# On the volume per atom and density of states near the Fermi level of crystals of space group Amm2 that contain molybdenum

The following table holds calculated volume per atom and density of states near the Fermi level for 10 crystals of space group Amm2 that contain molybdenum. The calculations used PBE and were run in SIESTA.

| crystal | volume per atom (Å³) | DOS within 0.2 eV of the Fermi level (states/eV per atom) |
|---|---|---|
| W3Mo3B2P2 | 13.031 | 0.563 |
| TaWMoP3 | 15.106 | 0.437 |
| Ti3Mo3Si4 | 14.800 | 0.780 |
| Ta2Co3Mo3 | 14.601 | 1.302 |
| Ti3Ga4Mo3 | 15.895 | 0.448 |
| MoSiO5 | 11.649 | 0.188 |
| Ti3Al4Mo3 | 16.019 | 0.445 |
| Ti2Co3Mo3 | 14.022 | 1.384 |
| Nb2Co3Mo3 | 14.579 | 1.310 |
| IrMoO5 | 13.281 | 0.293 |

Knowing the density of states near the Fermi level of a crystal here says little about its volume per atom. Of the crystals in the table, Ti3Al4Mo3 has the largest volume per atom, 16.019 Å³, and MoSiO5 the smallest volume per atom, 11.649 Å³.